The table below lists the Young's modulus and transverse speed of sound of 11 crystals of space group Pm that contain palladium, all calculated with MACE-MPA-0 in MACE 0.3.16.

```
crystal,Young's modulus (GPa),transverse speed of sound (km/s)
CoNi5Pd2Si8,183,3.3
Co10AgPd3,217,3.0
Fe2Ni4PdPt,236,2.9
NiPd2IrSi4,184,2.9
CoPd2PtSi4,183,2.8
CoPd6PtSi8,170,2.8
Pd3PtSi4,164,2.7
NiPd4Pt3Si8,171,2.7
PdPt3Si4,176,2.4
Ni2Pd4Ge2Sn,108,2.0
Pd5Pt3Ge8,113,2.0
```

- Fe2Ni4PdPt comes out with the highest Young's modulus in the table, 236 GPa, while Ni2Pd4Ge2Sn has the lowest, 108 GPa.
- Crystals with a higher Young's modulus mostly also have a higher transverse speed of sound.
- One case that goes against this is Fe2Ni4PdPt compared with CoNi5Pd2Si8. With a Young's modulus of 236 GPa against 183 GPa, Fe2Ni4PdPt has the higher Young's modulus, but its transverse speed of sound of 2.9 km/s is lower than the 3.3 km/s of CoNi5Pd2Si8.
- PdPt3Si4 and CoPd6PtSi8 also break the pattern: PdPt3Si4 has the higher Young's modulus (176 GPa against 170 GPa), yet its transverse speed of sound of 2.4 km/s is lower than the 2.8 km/s of CoPd6PtSi8.